**Crystals that contain indium, effective hole mass and band gap**

For 19 crystals that contain indium I ran PBE calculations in CP2K to get the effective hole mass and band gap. The values are in the table. The crystal structures had been relaxed with PBEsol before these calculations. I took the mean atomic mass from the formula, not from the calculations.

```
crystal,hole mass (mₑ),mean atomic mass (u),band gap (eV)
AlGaInSb3 (Cm),0.06,96.13,0.3
AlIn2SbP2 (Imm2),0.11,73.39,0.3
AlGaIn6N8 (P3m1),0.16,56.11,0.4
NaInTe2 (I4/mcm),0.47,98.25,0.6
Y2ScInN4 (R-3m),0.55,49.20,0.8
Ga3InN4 (Amm2),0.27,47.50,0.8
InBN2 (R3m),0.35,38.41,0.9
CrIn6O12 (R-3),5.38,49.10,0.9
Sc6Al4GaInN12 (P-1),0.60,30.43,1.1
MgGa2In2CdO8 (Pm),1.89,45.27,1.3
CsInSe3 (P2_1/c),1.26,96.93,1.4
AlGa3In2N6 (P1),0.41,45.82,1.4
ScInN2 (Pm),0.59,46.95,1.5
Al3In2AsP4 (Imm2),0.39,50.94,1.5
AlGaIn2O6 (R-3),1.44,42.23,2.0
Al2Ga3InN6 (P31m),0.50,38.50,2.2
Y2AlGa3In2O12 (R3),1.95,41.78,2.7
Al3InO6 (Cm),2.84,29.18,3.2
Sc2Al5InO12 (R3),2.62,26.58,4.3
```

I see a tendency for the effective hole mass to be larger where the band gap is larger. Al2Ga3InN6 and CrIn6O12 do not fit the trend: band gap 2.2 eV against 0.9 eV, yet effective hole mass 0.50 mₑ against 5.38 mₑ, so the effective hole mass of Al2Ga3InN6 is smaller. CrIn6O12 has the largest effective hole mass in the table (5.38 mₑ), and AlGaInSb3 has the smallest effective hole mass (0.06 mₑ).